# Formation energy, band gap, net spin moment per atom and volume per atom of crystals that contain oxygen

The table lists the formation energy, band gap, net spin moment per atom and volume per atom of 6 crystals that contain oxygen, all calculated with PBEsol in Quantum ESPRESSO.

| crystal | structure | formation energy (eV/atom) | band gap (eV) | net moment per atom (μB) | volume per atom (Å³) |
|---|---|---|---|---|---|
| TiIn3O6 | R3 | −1.92 | 0.00 | 0.047 | 12.3 |
| LaCoAsO | P4/nmm | −1.90 | 0.00 | 0.125 | 16.7 |
| Ba2TiMnO6 | Fm-3m | −2.76 | 0.92 | 0.300 | 12.1 |
| ZrNiO3 | R-3 | −2.23 | 0.92 | 0.400 | 11.1 |
| CrSb2O6 | P-31m | −1.38 | 0.00 | 0.422 | 11.6 |
| MnNiO2 | P4/mmm | −0.93 | 0.00 | 1.415 | 9.4 |

The formation energy and the band gap tend to move in opposite directions. Where the formation energy is higher, the band gap is mostly smaller.